**Mean nearest-neighbour distance and formation energy of crystals that contain palladium from calculation**

We calculated the mean nearest-neighbour distance and formation energy of 14 crystals that contain palladium with PET-OMat-S as implemented in UPET, and the table that follows reports the values obtained.

```
crystal,mean nearest-neighbour distance (Å),formation energy (eV/atom)
ThPdSn (half-Heusler),2.943,-0.881
NiPd3Pt2Si3 (Pm),2.418,-0.623
ZnAlPdPt5 (I2_12_12_1),2.751,-0.512
Al3CdPd2 (Fmm2),2.630,-0.445
Pd3PtS4 (Fmmm),2.339,-0.410
ZnBe4Pd (F-43m),2.305,-0.329
NiPd2IrGe2 (P-6m2),2.520,-0.282
PdPt2Te3 (Cmc2_1),2.737,-0.278
PdPtSi2 (P4/mmm),2.655,-0.251
MnFe2Pd7Pt2 (Pmm2),2.739,-0.185
FeNi4Pd2Pt (P4mm),2.535,-0.052
Fe6PdPt (P4/mmm),2.635,-0.008
Ni7Pd (C2/m),2.481,0.025
Fe2PdRu (P4/mmm),2.591,0.131
```

Across this table, the formation energy and the mean nearest-neighbour distance show no clear relation to each other. Of all the crystals listed, Fe2PdRu shows the highest formation energy (0.131 eV/atom) and ThPdSn the lowest (-0.881 eV/atom).

These results say nothing about whether all of the crystals can be made, and some of them have so far existed only on paper.